Phosphorus-doped crystals: substitution energy and distance to the site's neighbours

The following table covers 8 phosphorus-doped crystals. Their substitution energy and distance to the site's neighbours are not measured values but results of PBE+D3(BJ) calculations that I carried out with VASP 6.6.1.

```
crystal     crystal structure                     defect  substitution energy (eV)  mean distance to neighbours (Å)
SbSBr                    Pnma  P-doped, cell of 24 atoms                       2.0                            2.623
Hf3Se2S4                P-3m1  P-doped, cell of 36 atoms                       2.1                            2.558
ZrHfSe4                 P-3m1  P-doped, cell of 36 atoms                       1.8                            2.538
Ga3InTeSe3               P3m1  P-doped, cell of 32 atoms                       1.7                            2.493
TiSnSeS3                 P3m1  P-doped, cell of 24 atoms                       1.7                            2.456
W3MoTe5Se3                 Pm  P-doped, cell of 24 atoms                       0.8                            2.454
WMoSe3S                  P3m1  P-doped, cell of 24 atoms                       1.1                            2.428
PtSnSe4                 P-3m1  P-doped, cell of 24 atoms                       0.5                            2.401
```

The substitution energy ranges from 0.5 eV for P-doped PtSnSe4 to 2.1 eV for P-doped Hf3Se2S4. Crystals with a larger distance to the site's neighbours mostly have a higher substitution energy as well. P-doped SbSBr does not fit this tendency: its distance to the site's neighbours is larger than that of P-doped Hf3Se2S4 (2.623 Å against 2.558 Å), yet its substitution energy is lower (2.0 eV against 2.1 eV). Averaged over the 4 crystals that contain sulfur, the substitution energy is 1.7 eV. For the rest of the table, the mean is 1.2 eV. The defect energies are for neutral defects, with atoms exchanged with the pure elements.